**Results for films that contain palladium: work function and mean nearest-neighbour distance**

Computed values of the work function and mean nearest-neighbour distance are given for 10 films that contain palladium. We used PBEsol within VASP.

```
crystal          crystal structure                    film  work function (eV)  mean nearest-neighbour distance (Å)
Ho2ZnPd(110)                P4/mmm                   5.0 Å                3.06                                 2.83
PdPtBiSb(11-20)               P3m1                   8.4 Å                4.38                                 2.66
Ag3Pd(11-20)                 P-6m2                   5.6 Å                4.34                                 2.72
CuAu2Pd3(11-20)                  –  8 Å, Cu at the surface                4.82                                 2.57
Pd2PtBi3(11-20)               R-3c                   3.7 Å                4.69                                 2.74
PdPtSi2(100)                Pmn2_1                   5.3 Å                4.75                                 2.38
Cd3Au3Pd2(111)                   –  9 Å, Cd at the surface                4.56                                 2.81
K2PdO2(010)                   Immm                   7.9 Å                2.35                                 2.22
Al2CdPd(111)                     –  7 Å, Al at the surface                4.55                                 2.86
LiPd2Bi(110)               Heusler                   9.1 Å                4.03                                 2.67
```

Knowing the mean nearest-neighbour distance of a crystal here does not indicate its work function in any clear way. Ho2ZnPd(110) and Cd3Au3Pd2(111) have nearly the same mean nearest-neighbour distance, at 2.83 Å and 2.81 Å. Their work functions differ clearly, at 3.06 eV and 4.56 eV. CuAu2Pd3(11-20) has the largest work function in the table, at 4.82 eV. K2PdO2(010) has the smallest, at 2.35 eV.